Below are density of states near the Fermi level and volume per atom of 7 crystals of space group I4/mmm that contain antimony. All values come from PBE calculations in GPAW 26.7.0.

| crystal | DOS within 0.2 eV of the Fermi level (states/eV per atom) | volume per atom (Å³) |
|---|---|---|
| Ti2Sb | 0.95 | 18.933 |
| Ga3SbS4 | 0.48 | 20.320 |
| Ba2Sb | 0.60 | 44.079 |
| LiAu2Sb2 | 0.27 | 25.709 |
| YPt2Sb2 | 0.35 | 23.135 |
| LuZrSb | 0.95 | 24.427 |
| Sb2O5 | 0.19 | 18.800 |

The volume per atom and the density of states near the Fermi level show no clear relation in this table. The volume per atom is largest for Ba2Sb, at 44.079 Å³, and smallest for Sb2O5, at 18.800 Å³. For Ti2Sb and Sb2O5, the volume per atom is nearly equal (18.933 Å³, 18.800 Å³), whereas the density of states near the Fermi level is clearly not (0.95 states/eV per atom, 0.19 states/eV per atom).